The table lists 11 crystals that contain tin with their elastic constant C12, density and mean nearest-neighbour distance. We calculate all values with SevenNet-0 in SevenNet.

```
crystal	C12 (GPa)	density (g/cm³)	mean nearest-neighbour distance (Å)
Zr2HfSnO8 (P-42m)	272	7.257	2.06
Co3NiSiSn (P3m1)	218	8.632	2.37
Ge5SnN8 (F-43m)	174	6.466	1.99
Nb4NiSn (P4/mcc)	159	8.513	2.61
ZnSnO3 (R3c)	144	6.560	2.04
Pd3GeSn2 (R-3m)	84	9.330	2.67
Si3Ge2Sn2C3 (R3m)	70	5.061	2.13
PrLuSn6 (P4/mmm)	57	7.996	3.30
Si2Ge3Sn (I-4m2)	42	4.511	2.47
Mg2SiSnSb4 (I-4)	40	4.214	2.71
Sn3Sb (I-42d)	36	6.830	3.08
```

The elastic constant C12 of Zr2HfSnO8 is 272 GPa. This is the highest value here. The lowest value belongs to Sn3Sb, at 36 GPa. The mean nearest-neighbour distance and the elastic constant C12 tend to move in opposite directions. A larger mean nearest-neighbour distance usually goes with a lower elastic constant C12. ZnSnO3 has a mean nearest-neighbour distance of 2.04 Å and an elastic constant C12 of 144 GPa. Co3NiSiSn has a larger mean nearest-neighbour distance, 2.37 Å. Its elastic constant C12, 218 GPa, is nonetheless higher. This pair goes against the trend.